Crystals that contain aluminium, density and minimum optical phonon frequency

Calculated values of the density and minimum optical phonon frequency follow for 12 crystals that contain aluminium. The method is PW91, and the program is GPAW 26.7.0.

```
crystal,structure,density (g/cm³),min. optical phonon at Γ (cm⁻¹)
AlNi2W,Heusler,10.547,144.4
Al2Pt,antifluorite,7.855,227.7
TiAlNi2,Heusler,6.231,109.5
GaAlN2,P4/mmm,5.633,228.3
YAlN2,P4/mmm,4.906,-308.5
GaAlN2,R3m,4.544,176.8
AlBAs2,R3m,4.170,90.3
AlGaSbP,Pmm2,4.116,78.0
ScAlN2,P4/mmm,4.096,161.9
Al4SbAs3,P-43m,3.769,83.1
AlBPN,P3m1,2.951,186.3
AlH3,R-3c,1.464,311.7
```

In the table, AlNi2W has the highest density, at 10.547 g/cm³, and AlH3 has the lowest density, at 1.464 g/cm³. Sorting by the density does not give any clear pattern in the minimum optical phonon frequency. The table reports imaginary frequencies as negative values. A structure with at least one of them is not stable in the form shown.